The table below gives the elastic constant C11 and maximum zone-centre phonon frequency without LO shift of 11 crystals of space group P-6m2, as calculated with MACE-MPA-0+D3(BJ) in MACE.

```
crystal     C11 (GPa)  max. phonon at Γ, no LO shift (cm⁻¹)
LuSc2AlO6       258.6                                   782
ScAlBi2O6       173.7                                   713
AlGaIn2O6       262.9                                   704
Ga2InCuO4       242.5                                   689
AlInAg2O4       200.5                                   648
BaSrPt2O6       130.3                                   592
AlGaIn2S6       129.7                                   433
MoSnS4          169.3                                   425
AlGaIn2Se6       89.2                                   336
Y4As2Se3         78.8                                   229
InSe             65.7                                   223
```

The highest elastic constant C11 in the table is found for AlGaIn2O6 (262.9 GPa), and the lowest for InSe (65.7 GPa). The maximum zone-centre phonon frequency without LO shift and the elastic constant C11 broadly rise together: the crystals with a higher maximum zone-centre phonon frequency without LO shift mostly have a higher elastic constant C11. This does not hold for ScAlBi2O6 and Ga2InCuO4. The maximum zone-centre phonon frequency without LO shift of ScAlBi2O6 is higher (713 cm⁻¹ against 689 cm⁻¹), but its elastic constant C11 is lower, at 173.7 GPa against 242.5 GPa. These results say nothing about whether each crystal can be made, and some of the crystals exist only on paper.